Using VASP with r2SCAN, we calculated the electron affinity, surface energy relative to the bulk and H2, minimum direct gap and ionisation energy of 10 films that contain germanium. Here are the numbers.

```
crystal,crystal structure,film,electron affinity (eV),surface energy against bulk and H2 (J/m²),minimum direct gap (eV),ionisation energy (eV)
SiGe2(100),Imma,"4.0 Å, H-capped",2.7,0.25,2.4,5.1
Si5Ge(100),Imm2,"3.9 Å, H-capped",2.9,0.16,2.3,5.2
GeSiC2(100),P-4m2,"11.0 Å, H-capped",2.6,-0.20,2.3,4.8
Si4GeSn(11-20),P3m1,"4.0 Å, H-capped",2.9,0.15,2.3,5.2
SiGe5(100),I-4m2,"4.0 Å, H-capped",2.8,0.29,2.3,5.1
SiGe(110),zinc blende,"5.9 Å, H-capped",3.1,0.23,1.8,4.8
Si3GeSn2(11-20),P3m1,"6.1 Å, H-capped",3.3,0.05,1.6,4.9
SiGe3(11-20),R3m,"9.9 Å, H-capped",3.3,0.29,1.3,4.5
Si2Ge3Sn(010),Imm2,"12.1 Å, H-capped",3.4,0.24,0.8,4.3
Si3Ge(010),Pmc2_1,"20.1 Å, H-capped",3.7,0.23,0.8,4.5
```

We see no clear link between the ionisation energy and the surface energy relative to the bulk and H2 for these crystals.